**Table of volume per atom and density for crystals of three elements**

The table lists volume per atom and density for 10 crystals of three elements, calculated with HSE12s+SOC in the unnamed plane-wave code.

| crystal | structure | volume per atom (Å³) | density (g/cm³) |
|---|---|---|---|
| Nb4Se3S | P-6m2 | 16.93 | 7.85 |
| Ta2AlRu3 | P4/mmm | 14.68 | 13.05 |
| AlRu3W2 | P4/mmm | 13.98 | 13.82 |
| AlRu3Mo2 | P4/mmm | 13.82 | 10.46 |
| Ti2AlRu3 | P4/mmm | 13.78 | 8.55 |
| NbBiO4 | P2/c | 13.02 | 7.78 |
| MgV2O6 | C2/m | 13.00 | 3.15 |
| NbTlO4 | P2/c | 12.47 | 8.02 |
| MgAs2O6 | C2/m | 12.32 | 4.05 |
| NbInO4 | P2/c | 11.84 | 6.35 |

On the whole, the volume per atom is larger where the density is higher. AlRu3Mo2 is an exception: its density is higher than that of Nb4Se3S (10.46 g/cm³ against 7.85 g/cm³), yet its volume per atom is smaller (13.82 Å³ against 16.93 Å³). Another exception: NbTlO4 exceeds NbBiO4 in density (8.02 g/cm³ against 7.78 g/cm³), while its volume per atom of 12.47 Å³ is smaller than the 13.02 Å³ of NbBiO4. Densities are obtained as mean atomic mass (u) divided by volume per atom (Å³), times 1.6605 for g/cm³. Although Nb4Se3S and NbBiO4 have almost equal density (7.85 g/cm³, 7.78 g/cm³), the volume per atom is 16.93 Å³ for Nb4Se3S and 13.02 Å³ for NbBiO4. Averaged over the 5 crystals that contain oxygen, the volume per atom is 12.53 Å³. Over the others it is 14.64 Å³.